A table of volume per atom and density for crystals that contain antimony

Below you will find 14 crystals that contain antimony, together with their volume per atom and density. These numbers were calculated using VASP and PBE. The mean atomic mass is fixed by the formula alone, so it does not depend on the calculations.

\begin{tabular}{lrrrr}
\hline
crystal & structure & volume per atom (Å³) & mean atomic mass (u) & density (g/cm³) \\
\hline
Rb4Sb & Im-3m & 68.6 & 93 & 2.2 \\
Sc4InSb & P4/mmm & 26.6 & 69 & 4.3 \\
Ba2MgSb2 & P-3m1 & 40.0 & 108 & 4.5 \\
Sb2Te2O3 & P-6m2 & 24.9 & 78 & 5.2 \\
In2SbSe3 & P6/mmm & 28.5 & 98 & 5.7 \\
Ti3Sb4 & Pm-3m & 24.3 & 90 & 6.2 \\
GaSb4 & Im-3m & 29.7 & 111 & 6.2 \\
SbO2 & C2/c & 13.4 & 51 & 6.3 \\
ZnSbO2 & P6\_3/mmc & 14.0 & 55 & 6.5 \\
ZnSb3 & Cu3Au type & 25.5 & 108 & 7.0 \\
Sb3Se & Pm-3n & 26.3 & 111 & 7.0 \\
PtSb3 & Cu3Au type & 23.6 & 140 & 9.9 \\
OsSb & CsCl type & 17.8 & 156 & 14.5 \\
TaSb & WC type & 15.7 & 151 & 16.0 \\
\hline
\end{tabular}

The volume per atom ranges from 13.4 Å³ for SbO2 up to 68.6 Å³ for Rb4Sb. The density and the volume per atom tend to move in opposite directions in this table, although not without exception.

Compared with SbO2, PtSb3 has the higher density (9.9 g/cm³ against 6.3 g/cm³), yet its volume per atom of 23.6 Å³ is larger than the 13.4 Å³ of SbO2. The mean atomic mass explains this result. For PtSb3 it is 140 u, and for SbO2 it is 51 u. As density is mean atomic mass over volume per atom, the heavier atoms of PtSb3 make it the denser crystal, despite its larger volume per atom.